**Maximum atomic spin moment and maximum atomic orbital moment calculated for point defects in crystals that contain oxygen**

For each of 19 point defects in crystals that contain oxygen, the following table gives the maximum atomic spin moment and maximum atomic orbital moment as calculated with PBEsol+SOC in VASP 6.6.1. All crystal structures were relaxed beforehand with r2SCAN.

```
crystal	crystal structure	defect	max. spin moment of an atom (μB)	max. orbital moment of an atom (μB)
SiO2	P4_12_12	12.5% Fe	3.048	0.008
GeO2	P4_12_12	Co-doped, cell of 24 atoms	3.048	0.040
GeNi2O4	spinel	Al-doped, cell of 28 atoms	1.501	0.140
Bi2SeO2	I4/mmm	Co-doped, cell of 25 atoms	1.495	0.027
Ta2O5	Pmmn	12.5% Rh	0.826	0.015
ZnMoO4	P2/c	Cu-doped, cell of 24 atoms	0.582	0.108
Cd2SnO4	Pbam	Sn vacancy, cell of 27 atoms	0.575	0.006
Zr3TiO8	I-42m	Zr vacancy (8-fold site), cell of 23 atoms	0.543	0.004
Y2Si2O7	C2/m	Hf-doped, cell of 33 atoms	0.465	0.139
HfSiO4	I4_1/amd	25% Na	0.415	0.003
BaNiO2	Cmcm	25% Al	0.365	0.012
PbO2	Pbcn	In-doped, cell of 24 atoms	0.361	0.003
Mg2GeO4	spinel	P-doped, cell of 56 atoms	0.343	0.107
Li2O	antifluorite	As-doped, cell of 48 atoms	0.313	0.169
Ba3Nb2O8	R-3m	Ge-doped, cell of 26 atoms	0.303	0.057
In2O3	R-3c	As-doped, cell of 40 atoms	0.300	0.016
SrO	rock salt	As-doped, cell of 32 atoms	0.300	0.049
TiZnO3	R-3	In-doped, cell of 40 atoms	0.264	0.003
CaWO4	I4_1/a	Ta-doped, cell of 24 atoms	0.125	0.005
```

For Al-doped GeNi2O4 and Co-doped Bi2SeO2, the maximum atomic spin moment is nearly identical (1.501 μB and 1.495 μB), whereas the maximum atomic orbital moment differs markedly (0.140 μB and 0.027 μB). Comparing the maximum atomic spin moment with the maximum atomic orbital moment across the table reveals no systematic trend. Averaged over the 3 entries that contain germanium, the maximum atomic orbital moment is 0.096 μB, whereas the remaining crystals average 0.039 μB.